# Table of crystals of two elements with their computed density of states near the Fermi level, Fermi velocity and mean nearest-neighbour distance

Each row is one of 7 crystals of two elements, and the columns give the density of states near the Fermi level, Fermi velocity and mean nearest-neighbour distance. The numbers are calculated, using AM05 as implemented in Quantum ESPRESSO.

```
crystal,DOS within 0.2 eV of the Fermi level (states/eV per atom),mean Fermi velocity (×10⁵ m/s),mean nearest-neighbour distance (Å)
AlPt (R-3m),0.265,9.819,2.621
CuPt (R-3m),0.425,7.391,2.630
Al3Ni (R-3m),0.287,7.207,2.536
AuPt (R-3m),0.580,6.416,2.802
Hf2C (CdI2 type),0.647,3.302,2.257
Hf2N (CdI2 type),0.810,3.007,2.238
RuSi (NiAs type),0.508,2.393,2.408
```

Of all the crystals here, Hf2N has the highest density of states near the Fermi level, at 0.810 states/eV per atom, and AlPt has the lowest, at 0.265 states/eV per atom. Roughly speaking, the crystals with the higher density of states near the Fermi level are the ones with the lower Fermi velocity, though there are exceptions. Not every pair fits. For Hf2C the density of states near the Fermi level is 0.647 states/eV per atom and for RuSi it is 0.508 states/eV per atom, so Hf2C is ahead there. Its Fermi velocity, however, is higher: 3.302 ×10⁵ m/s for Hf2C, 2.393 ×10⁵ m/s for RuSi.